Crystals of space group I4/m that contain oxygen: lattice parameter c and volume per atom

For 13 crystals of space group I4/m that contain oxygen, lattice parameter c and volume per atom were calculated with PBEsol, using ABINIT.

| crystal | c (Å) | volume per atom (Å³) |
|---|---|---|
| Ba2NbBiO6 | 8.6520 | 15.5 |
| Sr2NbBiO6 | 8.5491 | 14.6 |
| Sr2ZrPbO6 | 8.4278 | 14.2 |
| Sr2ZrHfO6 | 8.2823 | 13.5 |
| Sr2HfSnO6 | 8.2199 | 13.3 |
| Sr2TiPbO6 | 8.2247 | 13.1 |
| HfTiPb2O6 | 8.0711 | 12.8 |
| Sr2HfTiO6 | 8.0331 | 12.6 |
| Sr2ZnMoO6 | 7.9956 | 12.2 |
| Sr2TaGaO6 | 7.9154 | 12.1 |
| Sr2LiReO6 | 7.9411 | 12.0 |
| Ca2ZnMoO6 | 7.8308 | 11.5 |
| Mg2HfTiO6 | 7.7002 | 11.2 |

- Ba2NbBiO6 has the largest lattice parameter c in the table, 8.6520 Å, and Mg2HfTiO6 the smallest, 7.7002 Å.
- A larger lattice parameter c is mostly found in crystals whose volume per atom is larger.
- An exception: Sr2HfSnO6 has a larger volume per atom than Sr2TiPbO6 (13.3 Å³ against 13.1 Å³), while its lattice parameter c is smaller (8.2199 Å against 8.2247 Å).